Crystals that contain scandium compared by band gap, density of states near the Fermi level and formation energy

The table lists the band gap, density of states near the Fermi level and formation energy of 8 crystals that contain scandium, calculated with PBE in VASP 6.6.1.

\begin{tabular}{lrrrr}
\hline
crystal & structure & band gap (eV) & DOS within 0.2 eV of the Fermi level (states/eV per atom) & formation energy (eV/atom) \\
\hline
Sc2VN3 & P-3m1 & 0.0 & 0.3 & -1.61 \\
ScTiSO6 & P312 & 0.0 & 0.4 & -2.10 \\
TmSc & WC type & 0.0 & 3.8 & 0.05 \\
ScTaMo4 & F-43m & 0.0 & 0.5 & -0.03 \\
Sc2Au2Sn & P4/mbm & 0.0 & 0.4 & -0.76 \\
Sc2TaAsN4 & P-6m2 & 0.0 & 0.1 & -0.97 \\
Li2ScTaCo4 & R-3m & 0.0 & 0.7 & -0.01 \\
Sc3HfN4 & Pm-3m & 0.0 & 0.1 & -1.95 \\
\hline
\end{tabular}

Broadly, a higher density of states near the Fermi level goes with a higher formation energy in this set. ScTiSO6 runs against this trend: its density of states near the Fermi level is higher than that of Sc2TaAsN4 (0.4 states/eV per atom against 0.1 states/eV per atom), yet its formation energy, at -2.10 eV/atom, is lower than the -0.97 eV/atom of Sc2TaAsN4. The 3 crystals that contain nitrogen have a mean formation energy of -1.51 eV/atom, the others -0.57 eV/atom. In this set, the formation energy is highest for TmSc (0.05 eV/atom) and lowest for ScTiSO6 (-2.10 eV/atom).